Calculated minimum direct gap, ionisation energy and mean nearest-neighbour distance for films that contain aluminium

What follows is a table of 9 films that contain aluminium, each given with its minimum direct gap, ionisation energy and mean nearest-neighbour distance. None of these figures was measured: they come from calculations with r2SCAN, carried out in VASP.

| crystal | crystal structure | film | minimum direct gap (eV) | ionisation energy (eV) | mean nearest-neighbour distance (Å) |
|---|---|---|---|---|---|
| Al3Sb2As(010) | Imm2 | 6.4 Å | 0.54 | 5.4 | 2.5424 |
| SrAl2GaAs(11-20) | P3m1 | 4.2 Å | 0.92 | 4.0 | 2.6224 |
| Al2InPN2(11-20) | P3m1 | 5.2 Å | 1.05 | 5.2 | 1.9616 |
| AlSb(110) | zinc blende | 13.1 Å | 1.55 | 5.1 | 2.6630 |
| GaAlAs2(11-20) | R3m | 12.2 Å | 1.66 | 5.4 | 2.4370 |
| AlAs(110) | zinc blende | 18.1 Å | 1.85 | 5.6 | 2.4432 |
| Al3As2P(110) | – | 12 Å, P at the surface | 1.92 | 5.6 | 2.3935 |
| Al4PN3(11-20) | P3m1 | 4.9 Å | 2.06 | 5.2 | 1.8875 |
| AlN(10-10) | P6_3/mmc | 14.3 Å | 2.35 | 4.7 | 1.8870 |

The mean nearest-neighbour distance ranges from 1.8870 Å for AlN(10-10) to 2.6630 Å for AlSb(110). As a rule, though not without exceptions, the mean nearest-neighbour distance falls as the minimum direct gap rises. One departure from the rule concerns AlAs(110) and Al2InPN2(11-20). Although AlAs(110) has the larger minimum direct gap (1.85 eV, compared with 1.05 eV), its mean nearest-neighbour distance of 2.4432 Å is larger than the 1.9616 Å of Al2InPN2(11-20).